**Calculated change in volume per atom and distance to the site's neighbours for point defects in crystals that contain oxygen**

Below are the change in volume per atom and distance to the site's neighbours of 11 point defects in crystals that contain oxygen, all computed with MACE-MPA-0 using MACE.

```
crystal     crystal structure                                                               defect  change in volume (%)  mean distance to neighbours (Å)
LiTaO3                    R3c                                           Nb-doped, cell of 40 atoms                   0.2                           2.0265
ZnCoPt2O4                P2/m                                            P-doped, cell of 32 atoms                   2.6                           2.2358
ZrNbO4                  P-4m2  Sc-doped, −2.4% biaxial strain in the (001) plane, cell of 24 atoms                  -0.3                           2.2281
IrRu3O8                  Cmmm                                            V-doped, cell of 24 atoms                  -0.3                           1.9965
Ba2SnO4                I4/mmm                                            S-doped, cell of 35 atoms                   4.5                           2.4333
MgZnO2                    R3m   Fe-doped, +3% biaxial strain in the (0001) plane, cell of 28 atoms                   0.3                           2.0700
K2MoO4                 spinel                                                                25% V                  -1.0                           1.7562
SrO                 rock salt                                           Br-doped, cell of 32 atoms                   5.6                           2.8788
Mg4ZnO5                  C2/m                                                                20% F                   6.9                           2.3623
Ga2NiO4                   R3m                                           Fe-doped, cell of 28 atoms                   1.0                           1.9991
Zr3Hf3N4O6                 Cm                                            C-doped, cell of 32 atoms                   0.4                           2.1589
```

The largest distance to the site's neighbours belongs to Br-doped SrO at 2.8788 Å, the smallest distance to the site's neighbours to K2MoO4 with 25% V at 1.7562 Å. Crystals with a larger distance to the site's neighbours mostly have a larger change in volume per atom as well. Sc-doped ZrNbO4 and Fe-doped Ga2NiO4 are an exception. With 2.2281 Å against 1.9991 Å, Sc-doped ZrNbO4 has the larger distance to the site's neighbours, yet its change in volume per atom of -0.3 % is smaller than the 1.0 % of Fe-doped Ga2NiO4.